For this exercise I calculated the melting point and band gap of 15 crystals that contain calcium with r2SCAN, running VASP, and collected the results in the table below. A machine-learned potential gave a first melting point, which was then corrected to r2SCAN.

```
crystal      structure  melting point (K)  band gap (eV)
CaSe         rock salt               2503          2.540
CaI2            rutile                795          3.817
CaSi              Cmcm               1595          0.000
Ca2Si     antifluorite               1461          0.777
CaS          rock salt               2679          2.824
CaClF           P4/nmm                930          6.295
CaTe         rock salt               2207          1.964
Ca2Pb     antifluorite               1320          0.899
CaPt2      cubic Laves               2147          0.000
CaO          rock salt               2969          4.218
CaSn              Cmcm               1318          0.000
CaPd2      cubic Laves               1505          0.000
CaAg              Cmcm                905          0.000
CaAl2      cubic Laves               1437          0.000
CaAl2Si2         P-3m1               1309          0.000
```

Melting point does not follow band gap here in any way I can make out.